Calculated elastic constant C44 and bulk modulus of crystals that contain copper

The table below lists the calculated elastic constant C44 and bulk modulus of 16 crystals that contain copper, obtained with PET-OMAD-S in UPET 0.3.1.

| crystal | structure | C44 (GPa) | bulk modulus (GPa) |
|---|---|---|---|
| Mg2AlCuSe4 | I-42m | 24.17 | 55.71 |
| AlCuIr | half-Heusler | 17.45 | 170.55 |
| Cs2ScCuBr6 | P4/mmm | 10.26 | 20.43 |
| MgCuBi | half-Heusler | 33.46 | 59.04 |
| BaCu2O2 | I4_1/amd | 9.81 | 74.50 |
| NbCu3S4 | P-43m | 18.69 | 43.21 |
| KCu4S3 | P4/mmm | 15.42 | 50.03 |
| Cu3SbTe4 | P-43m | 16.98 | 48.45 |
| CuRe | P4/mmm | 123.42 | 256.78 |
| CuRuMo2 | P4mm | 46.68 | 253.51 |
| Al4CuRh | P4/mmm | 49.50 | 111.11 |
| GaCuRu | I4mm | 84.71 | 182.51 |
| CuAu3 | Cu3Au type | 42.47 | 156.41 |
| Cu3Pt | Cu3Au type | 91.42 | 184.62 |
| Al3Cu | P4/mmm | 34.93 | 90.73 |
| SrCuGe3 | I4mm | 33.73 | 66.80 |

Broadly, crystals with a higher elastic constant C44 also tend to have a higher bulk modulus. Still, there are departures from the trend, such as NbCu3S4 and BaCu2O2. Here NbCu3S4 has the higher elastic constant C44, at 18.69 GPa against 9.81 GPa, while its bulk modulus is lower, at 43.21 GPa against 74.50 GPa.